Crystals of space group I4/mmm: Fermi velocity and density of states near the Fermi level

Below are the calculated Fermi velocity and density of states near the Fermi level of 11 crystals of space group I4/mmm. The calculations used LDA as implemented in FLEUR. The calculations start from structures that had previously been relaxed with r2SCAN. The mean atomic mass depends only on the formula of a crystal and is therefore not part of the calculated results.

```
crystal  mean Fermi velocity (×10⁵ m/s)  mean atomic mass (u)  DOS within 0.2 eV of the Fermi level (states/eV per atom)
Pt2Sn                             10.27                 169.6                                                       0.35
HfAu2                              3.06                 190.8                                                       0.51
Ti2Cu                              3.15                  53.1                                                       0.65
Cr2In                              2.83                  72.9                                                       0.93
TiH2                               2.40                  16.6                                                       0.40
TaGe2                              7.76                 108.7                                                       0.28
InCuPd2                           10.12                  97.8                                                       0.25
Nb2W                               5.30                 123.2                                                       0.96
Pt2Ge                             10.21                 154.3                                                       0.27
Pt2Si                             10.42                 139.4                                                       0.25
Ti2Pd                              4.06                  67.4                                                       0.66
```

In the series Pt2Si 0.25 states/eV per atom, Pt2Ge 0.27 states/eV per atom, Pt2Sn 0.35 states/eV per atom, only one element changes, moving down a group of the periodic table, and the density of states near the Fermi level rises at each step. There is a general tendency for a higher Fermi velocity to go with a lower density of states near the Fermi level. The comparison of Nb2W with TiH2 runs against the tendency: the Fermi velocity of Nb2W is higher (5.30 ×10⁵ m/s against 2.40 ×10⁵ m/s), whereas its density of states near the Fermi level is higher (0.96 states/eV per atom against 0.40 states/eV per atom).